**Change in volume per atom and distance to the site's neighbours for point defects in crystals that contain iron, as calculated**

Calculations with EAM in LAMMPS give the change in volume per atom and distance to the site's neighbours for the 9 point defects in crystals that contain iron in the table below.

```
crystal    crystal structure                                              defect  change in volume (%)  mean distance to neighbours (Å)
FeCo2Ni               P4/mmm                                              25% Cu                 0.066                           2.5252
Fe2PdPt                 Cmmm                                            12.5% Au                 0.390                           2.6482
FeNi5Pt2              P4/mmm                                              20% Pd                 5.664                           2.6166
Fe3Pt             Cu3Au type                                            12.5% Pb                 4.648                           2.7339
Fe2Co3Ni3              P-4m2                          Pt-doped, cell of 32 atoms                 0.363                           2.5361
FeNi                  P4/mmm  6.25% Pt, +0.75% biaxial strain in the (001) plane                 0.152                           2.5419
Fe3Co4Ni5               Pmm2                                            12.5% Au                 2.038                           2.5636
FeNi3             Cu3Au type                          Co-doped, cell of 32 atoms                 0.060                           2.5045
Fe2Ni5                  Immm                                               4% Co                 0.058                           2.5032
```

The distance to the site's neighbours is largest for Fe3Pt with 12.5% Pb, at 2.7339 Å, and smallest for Fe2Ni5 with 4% Co, at 2.5032 Å. In most of the table, the distance to the site's neighbours grows with the change in volume per atom, so that a larger change in volume per atom tends to come with a larger distance to the site's neighbours.

FeNi5Pt2 with 20% Pd and Fe2PdPt with 12.5% Au go against this. Although FeNi5Pt2 with 20% Pd has the larger change in volume per atom of the two (5.664 % and 0.390 %), its distance to the site's neighbours of 2.6166 Å is smaller than the 2.6482 Å of Fe2PdPt with 12.5% Au. If we take the 3 crystals that contain platinum, their distance to the site's neighbours averages 2.6662 Å. For the rest of the table the average is 2.5291 Å.